# Computed volume per atom, lattice parameter c and maximum zone-centre phonon frequency without LO shift across crystals of space group Pmm2

The table below lists the volume per atom, lattice parameter c and maximum zone-centre phonon frequency without LO shift of 12 crystals of space group Pmm2, all calculated with PBEsol in the unnamed code.

```
crystal     volume per atom (Å³)  c (Å)  max. phonon at Γ, no LO shift (cm⁻¹)
ZrSnPb2O6                   14.1   5.90                                   752
BaTi2PbO6                   12.5   5.67                                   765
ZnBeTeSe                    22.1   5.64                                   488
BaCaTi2O6                   12.1   5.61                                   790
BaSrTi2O6                   12.2   5.60                                   768
TiTaW2Si4                   14.8   5.15                                   422
TiTaMo2Si4                  14.8   5.14                                   421
Ti3TaSi4                    14.8   4.96                                   422
Ti3NbSi4                    14.8   4.95                                   422
Ti3WSi4                     14.5   4.83                                   435
TiTaV2Si4                   14.0   4.81                                   444
Ti3MoSi4                    14.5   4.80                                   434
```

BaCaTi2O6 tops the list for maximum zone-centre phonon frequency without LO shift with 790 cm⁻¹, while TiTaMo2Si4 comes last with 421 cm⁻¹. Where the volume per atom is larger, the maximum zone-centre phonon frequency without LO shift is mostly lower. The tendency has exceptions, among them ZnBeTeSe and Ti3MoSi4. Although the volume per atom of ZnBeTeSe is larger, at 22.1 Å³ against 14.5 Å³, its maximum zone-centre phonon frequency without LO shift is higher: 488 cm⁻¹ against 434 cm⁻¹. The 4 crystals that contain oxygen have a mean maximum zone-centre phonon frequency without LO shift of 769 cm⁻¹, the others one of 436 cm⁻¹.